The table collects MACE-MPA-0 results from MACE 0.3.16 for the distance to the site's neighbours and substitution energy of 9 germanium-doped crystals.

| crystal | crystal structure | defect | mean distance to neighbours (Å) | substitution energy (eV) |
|---|---|---|---|---|
| Ga3As2P | P3m1 | Ge-doped, +0.5% biaxial strain in the (0001) plane, cell of 24 atoms | 2.45 | 0.956 |
| FeReAs | P-62m | Ge-doped, cell of 27 atoms | 2.33 | -0.289 |
| Al4SbP3 | R3m | Ge-doped, cell of 32 atoms | 2.48 | 1.718 |
| AlGa2In3As3P3 | Cm | Ge-doped, cell of 48 atoms | 2.60 | 1.088 |
| GaP | wurtzite | Ge-doped, cell of 36 atoms | 2.41 | 1.056 |
| P | – | Ge-doped, sheet, cell of 32 atoms | 2.42 | 0.321 |
| AlGaAsP | R3m | Ge-doped, cell of 28 atoms | 2.44 | 1.075 |
| InN | zinc blende | Ge-doped, cell of 32 atoms | 1.92 | -0.323 |
| BAs | – | Ge-doped, sheet, cell of 32 atoms | 2.00 | 0.837 |

The substitution energy mostly increases along with the distance to the site's neighbours: a larger distance to the site's neighbours usually comes with a higher substitution energy. The tendency does not hold for Ge-doped Ga3As2P and Ge-doped GaP. With a distance to the site's neighbours of 2.45 Å, Ge-doped Ga3As2P exceeds Ge-doped GaP (2.41 Å) in this respect, but its substitution energy of 0.956 eV is lower than that of Ge-doped GaP, which is 1.056 eV. The distance to the site's neighbours ranges from 1.92 Å for Ge-doped InN to 2.60 Å for Ge-doped AlGa2In3As3P3. Each defect is neutral, and its energy refers to exchange of atoms with the pure elements.